## Maximum atomic spin moment, density of states near the Fermi level and outward shift of the neighbours for a set of point defects in crystals that contain iron

The table lists the maximum atomic spin moment, density of states near the Fermi level and outward shift of the neighbours of 11 point defects in crystals that contain iron, calculated with r2SCAN in VASP.

```
crystal   crystal structure                               defect  max. spin moment of an atom (μB)  DOS within 0.4 eV of the Fermi level (states/eV per atom)  mean outward shift of neighbours (Å)
Al3Fe2               I4/mmm  Al-on-Fe antisite, cell of 25 atoms                               0.7                                                        0.5                                  0.14
Fe3Ni            Cu3Au type  Fe-on-Ni antisite, cell of 32 atoms                               2.9                                                        0.9                                  0.02
FeNi2Pd              P4/mmm  Ni-on-Fe antisite, cell of 32 atoms                               3.3                                                        0.7                                  0.00
Fe2B                 I4/mcm          B vacancy, cell of 23 atoms                               2.6                                                        0.6                                 -0.02
ZrFe2           cubic Laves         Fe vacancy, cell of 23 atoms                               2.5                                                        0.7                                 -0.02
FeNiPt2              P4/mmm  Fe-on-Pt antisite, cell of 32 atoms                               3.4                                                        0.6                                 -0.03
BaFe2As2             I4/mmm         Fe vacancy, cell of 24 atoms                               2.8                                                        0.6                                 -0.07
FeCo              CsCl type         Co vacancy, cell of 31 atoms                               3.1                                                        0.4                                 -0.07
AlFe2Mo              I4/mmm         Al vacancy, cell of 31 atoms                               2.4                                                        0.6                                 -0.08
Fe                      bcc         Fe vacancy, cell of 31 atoms                               2.9                                                        0.8                                 -0.14
TiFe2Sn             Heusler         Sn vacancy, cell of 31 atoms                               2.7                                                        0.6                                 -0.43
```

The largest outward shift of the neighbours is found for the Al-on-Fe antisite in Al3Fe2, the smallest outward shift of the neighbours for the Sn vacancy in TiFe2Sn. No clear relation between outward shift of the neighbours and density of states near the Fermi level is apparent in this set.